The table lists the bulk modulus, formation energy and transverse speed of sound of 15 crystals of space group Pm, calculated with PET-OMAD-S in UPET.

```
crystal        bulk modulus (GPa)  formation energy (eV/atom)  transverse speed of sound (km/s)
Ta2WCN2                       309                       -0.72                               3.4
Ti4Ta2NbMoC8                  264                       -0.74                               4.3
Ta2Nb2Si3Ge                   172                       -0.37                               2.6
AlGa4In3N8                    159                       -0.44                               3.5
ZrPt3Si3Ge                    150                       -0.63                               2.1
ZrTi3Si4                      143                       -0.88                               4.4
HfTi3Si2Ge2                   137                       -0.77                               3.4
ZrHfTi2Si2Ge2                 135                       -0.82                               3.3
AlCu2Ag                       125                       -0.03                               2.0
ScAlGaBP4                      77                       -0.41                               3.2
Al8Sb3As2P3                    65                       -0.32                               3.1
AlIn5As3P3                     61                       -0.24                               2.4
Cu4BiSb3S8                     59                       -0.30                               2.2
Al3InSb3As                     50                       -0.14                               2.4
KLaAl2As2                      24                       -0.47                               1.9
```

Of all entries, the transverse speed of sound of ZrTi3Si4 was highest (4.4 km/s), and that of KLaAl2As2 was lowest (1.9 km/s). As a tendency, the formation energy was lower for crystals with a higher transverse speed of sound. Against this tendency, the formation energy of Al8Sb3As2P3 (-0.32 eV/atom) was higher than that of ZrPt3Si3Ge (-0.63 eV/atom), even though its transverse speed of sound was higher (3.1 km/s against 2.1 km/s). The comparison of AlIn5As3P3 with KLaAl2As2 gave another exception. AlIn5As3P3 had the higher transverse speed of sound, at 2.4 km/s against 1.9 km/s, and yet its formation energy was higher, at -0.24 eV/atom against -0.47 eV/atom. Of the entries, 4 contain titanium. Their mean transverse speed of sound was 3.9 km/s, compared with 2.6 km/s for the others.